Crystals that contain chlorine: shortest interatomic distance and minimum direct gap

This brief covers 8 crystals that contain chlorine. Their shortest interatomic distance and minimum direct gap were calculated with r2SCAN, run in the unnamed plane-wave code. The mean atomic mass is not a calculated result but follows from the formula.

| crystal | shortest distance (Å) | mean atomic mass (u) | minimum direct gap (eV) |
|---|---|---|---|
| LiCl (rock salt) | 2.556 | 21.20 | 7.29 |
| KCl (rock salt) | 3.146 | 37.27 | 5.82 |
| ScCl3 (ReO3 type) | 2.482 | 37.83 | 3.65 |
| NaZnCl3 (cubic perovskite) | 2.429 | 38.94 | 2.95 |
| CuCl (zinc blende) | 2.320 | 49.50 | 0.97 |
| AgCl (rock salt) | 2.773 | 71.66 | 3.57 |
| AgCl (CsCl type) | 2.940 | 71.66 | 2.87 |
| TlSnCl3 (cubic perovskite) | 2.754 | 85.89 | 0.88 |

Values of minimum direct gap range from 0.88 eV for TlSnCl3 to 7.29 eV for LiCl. As a tendency, a higher mean atomic mass goes with a smaller minimum direct gap. Compare AgCl (rock salt) with CuCl: the mean atomic mass is 71.66 u against 49.50 u, so higher for AgCl (rock salt), while the minimum direct gap of AgCl (rock salt) is larger, 3.57 eV against 0.97 eV. The mean minimum direct gap is 5.56 eV over the 3 crystals that have the rock-salt structure and 2.26 eV over the remainder.